This table collects calculated mean nearest-neighbour distance, density of states near the Fermi level and band gap for 13 crystals of space group Immm. The calculations were carried out in CP2K with LDA. The mean atomic mass in the table is not a calculated result, as it follows directly from the chemical formula.

```
crystal	mean nearest-neighbour distance (Å)	mean atomic mass (u)	DOS within 0.2 eV of the Fermi level (states/eV per atom)	band gap (eV)
InBi	3.073	161.90	0.42	0.000
InSb	2.983	118.29	0.39	0.000
Sc3CoC4	1.844	30.23	0.38	0.000
Co2MoB4	1.907	36.72	0.26	0.000
CrAlF5	1.801	24.85	0.21	0.000
Al2GaAs3	2.600	58.08	0.47	0.000
CoNi2Si6	2.282	38.31	0.14	0.000
GaIn2Te2Se	2.874	105.59	0.35	0.000
VNi2	2.459	56.11	0.81	0.000
Al4Cu	2.680	34.29	0.39	0.000
V3B4	1.929	28.01	0.39	0.000
Cr3B4	1.895	28.46	0.62	0.000
AlMo3	2.624	78.71	0.72	0.000
```

The mean nearest-neighbour distance ranges from 1.801 Å for CrAlF5 up to 3.073 Å for InBi. In most cases a larger mean nearest-neighbour distance goes with a higher mean atomic mass. Al4Cu goes against this. Its mean nearest-neighbour distance is larger than that of VNi2 (2.680 Å against 2.459 Å), yet its mean atomic mass is lower (34.29 u against 56.11 u).